We calculate the ionisation energy, band gap and electron affinity of 11 sheets that contain germanium with HSE06@PBE, using GPAW, and collect the values in the table below. All calculations use structures relaxed beforehand with r2SCAN.

```
crystal    ionisation energy (eV)  band gap (eV)  electron affinity (eV)
MgGeBr6                       7.9           2.73                    5.20
GeAsSe                        6.2           2.69                    3.49
ZnGeBr6                       7.8           2.63                    5.14
CdGeBr6                       7.8           2.62                    5.16
HgGeBr6                       7.6           2.49                    5.13
GeS                           5.5           2.46                    3.08
GeP                           6.1           2.36                    3.69
GeAs                          5.6           2.13                    3.44
GeBiSbTe4                     5.2           1.21                    4.01
GeBiSbS4                      5.9           1.06                    4.85
GeBiSbSe4                     5.7           1.04                    4.62
```

Of all entries, MgGeBr6 reaches the largest electron affinity (5.20 eV), while GeS shows the smallest (3.08 eV). Where the ionisation energy is higher, the electron affinity is mostly larger too.

The tendency does not hold between GeAsSe and GeBiSbSe4: the ionisation energy is 6.2 eV for GeAsSe and 5.7 eV for GeBiSbSe4, but the electron affinity is 3.49 eV for GeAsSe and 4.62 eV for GeBiSbSe4, so GeAsSe has the smaller electron affinity. GeAs and GeBiSbSe4 have nearly the same ionisation energy (5.6 eV and 5.7 eV) but clearly different values of the electron affinity (3.44 eV and 4.62 eV).